## Calculated volume per atom, maximum atomic spin moment and density for crystals of three elements

These 13 crystals of three elements are listed with their volume per atom, maximum atomic spin moment and density, which we calculated with mBEEF in VASP.

```
crystal           structure  volume per atom (Å³)  max. spin moment of an atom (μB)  density (g/cm³)
HfVO4               P-42_1m                  11.1                             1.089            7.331
MgFe3O4               Pm-3m                   9.7                             3.676            5.459
GdGaO3     cubic perovskite                  11.1                             6.820            8.198
MnCo2Ge             Heusler                  11.3                             3.258            9.025
SrRuO3               I4/mcm                  12.2                             1.406            6.431
VIrO4                  Cmmm                  10.3                             1.152            8.251
Cr2Pd3Pt5                Pm                  14.5                             3.280           16.064
Mg3FeO4               Pm-3m                   9.4                             3.653            4.240
MgFeO2               P4/mmm                   9.6                             3.669            4.856
TiCo2Ge             Heusler                  12.1                             1.163            8.170
CuSiO3                  R3c                   8.4                             0.649            5.520
CrCo2Ge             Heusler                  11.4                             2.320            8.865
MnNi4Ge3              Im-3m                  12.1                             3.865            8.733
```

The largest maximum atomic spin moment belongs to GdGaO3, at 6.820 μB, and the smallest maximum atomic spin moment to CuSiO3, at 0.649 μB. In this table, maximum atomic spin moment and volume per atom show no clear relation. Same maximum atomic spin moment roughly, 3.258 μB for MnCo2Ge and 3.280 μB for Cr2Pd3Pt5, but a clear gap in volume per atom, 11.3 Å³ against 14.5 Å³.